**Results for crystals with the cubic perovskite structure: band gap and lattice parameter a**

For 11 crystals with the cubic perovskite structure, the table shows band gap and lattice parameter a. These are results of vdW-DF-C09 calculations run in SIESTA 5.4.2.

| crystal | band gap (eV) | a (Å) |
|---|---|---|
| SrHfO3 | 3.667 | 4.111 |
| BaTaO3 | 0.000 | 4.082 |
| RbNbO3 | 1.354 | 4.031 |
| BaMoO3 | 0.000 | 4.027 |
| KNbO3 | 1.413 | 3.994 |
| BaTiO3 | 1.765 | 3.983 |
| NaNbO3 | 1.502 | 3.957 |
| SrIrO3 | 0.000 | 3.946 |
| LiNbO3 | 1.537 | 3.940 |
| SrRuO3 | 0.000 | 3.923 |
| SrTiO3 | 1.838 | 3.901 |

Knowing the lattice parameter a of a crystal in this table says little about its band gap. In the series LiNbO3 3.940 Å, NaNbO3 3.957 Å, KNbO3 3.994 Å, RbNbO3 4.031 Å, one element moves down a group and the lattice parameter a rises at each step.